### Calculated elastic constant C12, minimum optical phonon frequency and elastic constant C11 of crystals that contain aluminium

For 10 crystals that contain aluminium, the elastic constant C12, minimum optical phonon frequency and elastic constant C11 were calculated with MACE-MPA-0 using MACE, and the results are given below.

```
crystal	structure	C12 (GPa)	min. optical phonon at Γ (cm⁻¹)	C11 (GPa)
Al2CoPt	P3m1	108	26	205
Al2CoCu	P3m1	96	33	184
Al2GaB3As6	P3m1	53	41	117
Al5As4P	I-4m2	45	77	146
Al3Co	P-3m1	73	100	147
Al2CuRh3	P4/mmm	140	110	291
AlNi2Au	F-43m	171	113	150
Sc2AlGa3N6	P31m	112	140	245
Al2CoCu	P4mm	138	145	109
MgAl2O4	spinel	147	244	265
```

The minimum optical phonon frequency ranges from 26 cm⁻¹ for Al2CoPt to 244 cm⁻¹ for MgAl2O4. Most crystals with a higher elastic constant C12 also show a higher minimum optical phonon frequency, although the pattern is not strict. Al2CoPt has a higher elastic constant C12 than Al5As4P (108 GPa against 45 GPa), yet its minimum optical phonon frequency is lower: 26 cm⁻¹ against 77 cm⁻¹.